**Table: density, lattice parameter a, effective electron mass and band gap of crystals of space group I-4 that contain oxygen**

This table covers 6 crystals of space group I-4 that contain oxygen. It shows density, lattice parameter a, effective electron mass and band gap. These were computed with WC, using SIESTA.

```json
[
  {"crystal": "ZrTi2SnO8", "density (g/cm³)": 5.57, "a (Å)": 4.950, "electron mass (mₑ)": 1.11, "band gap (eV)": 2.1},
  {"crystal": "K2BaGeO4", "density (g/cm³)": 3.70, "a (Å)": 5.964, "electron mass (mₑ)": 0.44, "band gap (eV)": 2.9},
  {"crystal": "Zr2TiSiO8", "density (g/cm³)": 5.21, "a (Å)": 4.858, "electron mass (mₑ)": 2.13, "band gap (eV)": 3.1},
  {"crystal": "Zr2TiGeO8", "density (g/cm³)": 5.63, "a (Å)": 4.926, "electron mass (mₑ)": 2.20, "band gap (eV)": 3.1},
  {"crystal": "LiAlGeO4", "density (g/cm³)": 3.28, "a (Å)": 4.602, "electron mass (mₑ)": 0.46, "band gap (eV)": 3.8},
  {"crystal": "Hf2SiGeO8", "density (g/cm³)": 8.12, "a (Å)": 4.792, "electron mass (mₑ)": 1.13, "band gap (eV)": 4.3}
]
```

K2BaGeO4 has the largest lattice parameter a, at 5.964 Å. LiAlGeO4 has the smallest, at 4.602 Å. Sort the crystals by lattice parameter a. The band gap then mostly falls along the list. So a larger lattice parameter a tends to go with a smaller band gap. Compare K2BaGeO4 with ZrTi2SnO8. K2BaGeO4 has the larger lattice parameter a: 5.964 Å against 4.950 Å. Its band gap is larger, though: 2.9 eV against 2.1 eV. Keep in mind that WC usually gives band gaps smaller than the measured values.